# Crystals of space group P4mm compared by Young's modulus and elastic constant C12

The Young's modulus and elastic constant C12 of 14 crystals of space group P4mm were calculated with PET-OMAD-S in UPET and are gathered in the table that follows.

| crystal | Young's modulus (GPa) | C12 (GPa) |
|---|---|---|
| Al7Cu3Ir2Ru2 | 211.8 | 132 |
| CaSc2Ge2 | 27.9 | 3 |
| Ti2ZnN2 | 82.6 | 155 |
| Hf2Si2SeS | 197.8 | 94 |
| Y2ScInN4 | 268.6 | 75 |
| Al3CoNiRu | 244.4 | 155 |
| SrHfSb2Te2 | 63.4 | 68 |
| Hf2Si2PI | 106.1 | 66 |
| Hf2Si2PBr | 201.3 | 84 |
| NaTi2PC | 53.1 | 73 |
| Hf2Si2PCl | 202.4 | 91 |
| CsSc2AsC | 34.6 | 40 |
| CaSc2Si2 | 27.1 | 2 |
| Zr2Nb2CN3 | 362.6 | 226 |

- No crystal here exceeds Zr2Nb2CN3 in Young's modulus, and none falls below CaSc2Si2, whose value of 27.1 GPa compares with 362.6 GPa for Zr2Nb2CN3.
- On the whole, the elastic constant C12 follows the Young's modulus. Where the Young's modulus is higher, the elastic constant C12 is usually higher too.
- Compare Y2ScInN4 with Ti2ZnN2. The former has the higher Young's modulus, 268.6 GPa against 82.6 GPa, but its elastic constant C12 is lower, 75 GPa against 155 GPa.

Whether every one of these crystals can be synthesised is not something these calculations reveal, and some are known only as hypothetical structures.